# Table of density of states near the Fermi level, change in volume per atom and distance to the site's neighbours for point defects in crystals that contain titanium

The table below holds the density of states near the Fermi level, change in volume per atom and distance to the site's neighbours for 11 point defects in crystals that contain titanium. All values are computed with PBEsol in the unnamed code.

| crystal | crystal structure | defect | DOS within 0.4 eV of the Fermi level (states/eV per atom) | change in volume (%) | mean distance to neighbours (Å) |
|---|---|---|---|---|---|
| TiWO4 | Imm2 | Sc-doped, cell of 24 atoms | 0.292 | 5.62 | 2.06 |
| ZrTi3CrN5 | I4mm | 16.7% Sn | 0.458 | 4.01 | 2.18 |
| TiCdNi | P-62m | 11.1% Au | 0.898 | 1.59 | 2.80 |
| Ti2SiGe | C2/m | 12.5% As | 0.604 | 0.92 | 2.84 |
| Ti5Sn3 | P6_3/mcm | Pb-doped, cell of 32 atoms | 0.933 | 0.43 | 2.93 |
| Ti2SnC | P6_3/mmc | 12.5% B, +1.6% biaxial strain in the (0001) plane | 0.465 | 0.33 | 2.19 |
| Ti3Au | Pm-3n | Ta-doped, cell of 32 atoms | 1.036 | 0.29 | 2.94 |
| TiGe2 | Fddd | Al-doped, cell of 36 atoms | 0.398 | 0.14 | 2.76 |
| Ba3TiTa2O9 | P-3m1 | N-doped, cell of 45 atoms | 0.216 | 0.06 | 1.98 |
| HfTi3CN3 | R3m | V-doped, +4.5% biaxial strain in the (0001) plane, cell of 32 atoms | 0.380 | -0.28 | 2.18 |
| Ti3NbAl2N2 | P3m1 | Mn-doped, cell of 32 atoms | 0.461 | -1.10 | 2.05 |

I find the largest distance to the site's neighbours for Ta-doped Ti3Au (2.94 Å) and the smallest distance to the site's neighbours for N-doped Ba3TiTa2O9 (1.98 Å). Most crystals with a larger distance to the site's neighbours also come out with a higher density of states near the Fermi level. V-doped HfTi3CN3 has a larger distance to the site's neighbours than Mn-doped Ti3NbAl2N2 (2.18 Å against 2.05 Å), yet its density of states near the Fermi level is lower (0.380 states/eV per atom against 0.461 states/eV per atom). Averaged over the 3 crystals that contain nitrogen, the distance to the site's neighbours is 2.14 Å. For the rest it is 2.56 Å.